# Calculation of effective hole mass, mean nearest-neighbour distance and density for crystals of space group Pm-3m

Calculated values of the effective hole mass, mean nearest-neighbour distance and density are reported here for 6 crystals of space group Pm-3m. All calculations were carried out in VASP 6.6.1 at the r2SCAN+rVV10 level.

\begin{tabular}{lrrr}
\hline
crystal & hole mass (mₑ) & mean nearest-neighbour distance (Å) & density (g/cm³) \\
\hline
Ca3BiN & 0.16 & 2.6440 & 4.9 \\
ZrHf3O8 & 0.71 & 2.1797 & 9.8 \\
Hf3TiO8 & 0.67 & 2.1347 & 9.6 \\
Ca3SbN & 0.21 & 2.6219 & 3.7 \\
Ca3PN & 0.29 & 2.5440 & 2.6 \\
Hf3SnO8 & 0.90 & 2.1809 & 10.2 \\
\hline
\end{tabular}

The highest density in the table is found for Hf3SnO8 (10.2 g/cm³), the lowest for Ca3PN (2.6 g/cm³). Where the effective hole mass is larger, the density is mostly higher too. One exception is given by Ca3PN, whose effective hole mass (0.29 mₑ) is larger than that of Ca3BiN (0.16 mₑ) while its density (2.6 g/cm³) is lower than that of Ca3BiN (4.9 g/cm³). The mean density is 3.7 g/cm³ for the 3 crystals that contain calcium and 9.9 g/cm³ for all others.